Crystals of three elements: calculated volume per atom, minimum optical phonon frequency and density

For 11 crystals of three elements, the table reports volume per atom, minimum optical phonon frequency and density as obtained from calculations with PET-OMAD-S+D3(BJ). These calculations were carried out in UPET 0.3.1.

```
crystal,volume per atom (Å³),min. optical phonon at Γ (cm⁻¹),density (g/cm³)
YAlO3 (P3m1),11.4,146.45,4.759
LaGaO3 (R-3c),11.7,96.03,7.299
AlGa2As3 (P3m1),22.1,50.86,4.900
Ag2CO3 (P2_1/m),11.7,16.80,6.510
TaSbO5 (I4mm),18.3,-146.28,4.964
BaTiO3 (cubic perovskite),12.3,-141.51,6.298
SrHfO3 (cubic perovskite),13.5,-45.45,7.713
ZrSiTe (P4/nmm),19.5,100.43,6.997
SiPbP2 (R3m),24.1,47.89,5.126
Al4SeS3 (P3m1),21.2,-46.45,2.771
Ga2InP3 (P3m1),21.2,48.48,4.525
```

The minimum optical phonon frequency varies without a clear dependence on the volume per atom. Of the crystals listed, YAlO3 has the highest minimum optical phonon frequency, at 146.45 cm⁻¹. The lowest minimum optical phonon frequency belongs to TaSbO5, at -146.28 cm⁻¹.

A negative value in the phonon table marks an imaginary frequency. Its presence means that this form of the structure is not stable.